## Formation energy, volume per atom and bulk modulus of crystals of three elements

The table lists the formation energy, volume per atom and bulk modulus of 17 crystals of three elements, calculated with SevenNet-l3i5 in SevenNet 0.13.0.

| crystal | structure | formation energy (eV/atom) | volume per atom (Å³) | bulk modulus (GPa) |
|---|---|---|---|---|
| In2AsP | Pm | -0.2306 | 28.026 | 52.0 |
| AlAgTe2 | R-3m | -0.2093 | 25.328 | 49.2 |
| Zr2GeO6 | C222 | -2.6139 | 23.066 | 69.4 |
| FePdSn2 | P6/mmm | -0.2243 | 19.876 | 99.3 |
| Mg4Ag3Au | Im-3m | -0.3279 | 18.450 | 66.0 |
| Zn2SeO | Cmmm | -0.9399 | 18.198 | 70.5 |
| NiAg2Sn | Pmn2_1 | 0.0063 | 17.130 | 104.4 |
| Sc4S3O3 | R32 | -2.5226 | 16.067 | 101.2 |
| ThNi2P2 | P4/nmm | -1.0490 | 15.187 | 172.2 |
| B5SbAs4 | R3m | 0.0776 | 14.706 | 114.7 |
| PdPtSi | Pm | -0.6714 | 14.663 | 187.5 |
| ZnSnO3 | C2/m | -1.5059 | 14.286 | 72.3 |
| NiCu4Ag | Pm | 0.0830 | 12.757 | 134.2 |
| Nb2BC | R-3m | -0.5761 | 11.934 | 288.8 |
| Ti3GaN2 | P6_3/mmc | -1.4508 | 11.895 | 215.7 |
| Fe2Co2Ni | R3m | 0.0473 | 11.201 | 153.3 |
| ZnSiN2 | R3m | -0.5226 | 10.719 | 184.6 |

In most cases, a crystal with a higher bulk modulus has a smaller volume per atom. Against this tendency, NiAg2Sn has a higher bulk modulus than ZnSnO3 (104.4 GPa against 72.3 GPa) and still a larger volume per atom (17.130 Å³ against 14.286 Å³).

Likewise, PdPtSi does not fit the pattern when set beside Fe2Co2Ni. Its bulk modulus is higher (187.5 GPa against 153.3 GPa), yet the volume per atom of PdPtSi is larger than that of Fe2Co2Ni, 14.663 Å³ against 11.201 Å³. Of all the crystals listed, Nb2BC has the highest bulk modulus (288.8 GPa) and AlAgTe2 the lowest (49.2 GPa). A mean bulk modulus of 78.3 GPa is found for the 4 crystals that contain oxygen, and one of 140.1 GPa for the others.